# Electron affinity, band gap and ionisation energy of films that contain indium

Here we compare electron affinity, band gap and ionisation energy for 16 films that contain indium. The values come from calculations with r2SCAN, run in the unnamed code.

```
crystal	crystal structure	film	electron affinity (eV)	band gap (eV)	ionisation energy (eV)
Ga2InAs2P(11-20)	P3m1	6.2 Å	4.7	0.7	5.33
GaIn3P4(010)	Cm	4.1 Å	3.5	2.1	5.66
GaInSbAs(11-20)	R3m	6.5 Å	4.6	0.4	4.99
GaInAs2(11-20)	R3m	10.4 Å	4.0	1.1	5.12
InP(110)	zinc blende	12.6 Å	4.0	1.4	5.42
AlGaInP3(110)	C222_1	5.3 Å	3.4	1.3	4.68
In2AsN(11-20)	P3m1	7.7 Å	4.6	0.5	5.11
InTlS2(100)	I4/mcm	3.9 Å	4.1	1.8	5.91
ScInN2(11-20)	P3m1	5.3 Å	3.3	1.2	4.53
InN(10-10)	wurtzite	12.3 Å	4.9	0.3	5.21
AlGaIn2P4(010)	Cm	6.0 Å	4.7	0.9	5.63
InSb(110)	zinc blende	4.6 Å	3.7	1.3	5.01
AlInBiAs(11-20)	R3m	6.7 Å	4.4	0.4	4.86
InAs(110)	zinc blende	10.8 Å	4.1	1.0	5.09
Al6GaIn2N9(11-20)	–	10 Å, Ga at the surface	3.8	1.8	5.64
Al2In2PN3(010)	Cm	8.8 Å	4.3	1.2	5.48
```

Electron affinity and band gap tend to move in opposite directions. Where the electron affinity is larger, the band gap is mostly smaller. Not every crystal fits. InTlS2(100) has a larger electron affinity than ScInN2(11-20) (4.1 eV against 3.3 eV), but a larger band gap (1.8 eV against 1.2 eV). The largest electron affinity belongs to InN(10-10) (4.9 eV). The smallest electron affinity belongs to ScInN2(11-20) (3.3 eV).